This table contains calculated electron affinity, ionisation energy and band gap for 15 single layers. Method: optB88-vdW. Code: SIESTA.

| crystal | electron affinity (eV) | ionisation energy (eV) | band gap (eV) |
|---|---|---|---|
| SnO2 | 6.06 | 8.5 | 2.407 |
| PbBr2 | 4.34 | 7.2 | 2.904 |
| SnS2 | 5.63 | 7.0 | 1.372 |
| SbBr3 | 4.35 | 6.9 | 2.507 |
| Pt2SnS6 | 4.72 | 6.7 | 1.931 |
| HfS2 | 5.33 | 6.6 | 1.244 |
| AlS | 4.04 | 6.3 | 2.240 |
| ZrMoS4 | 6.25 | 6.3 | 0.000 |
| NbS2Cl2 | 4.18 | 5.7 | 1.516 |
| GaTe | 3.97 | 5.4 | 1.464 |
| SnO | 2.96 | 5.4 | 2.452 |
| CaMgH4O4 | 1.02 | 5.0 | 3.958 |
| CaCdH4O4 | 1.81 | 4.9 | 3.086 |
| CaZnH4O4 | 1.38 | 4.7 | 3.345 |
| CaHgH4O4 | 2.54 | 4.7 | 2.147 |

CaMgH4O4 has the largest band gap in the table, 3.958 eV. The smallest is that of ZrMoS4, 0.000 eV. Crystals with a larger band gap tend to have a smaller electron affinity. Counter to this, SnO2 combines a larger band gap than GaTe (2.407 eV against 1.464 eV) with a larger electron affinity (6.06 eV against 3.97 eV). For the 6 members that contain sulfur, the mean band gap is 1.384 eV. For all other members it is 2.697 eV. The band gap of SnO2, 2.407 eV, is close to that of SnO, 2.452 eV. Their electron affinity differs markedly, 6.06 eV against 2.96 eV.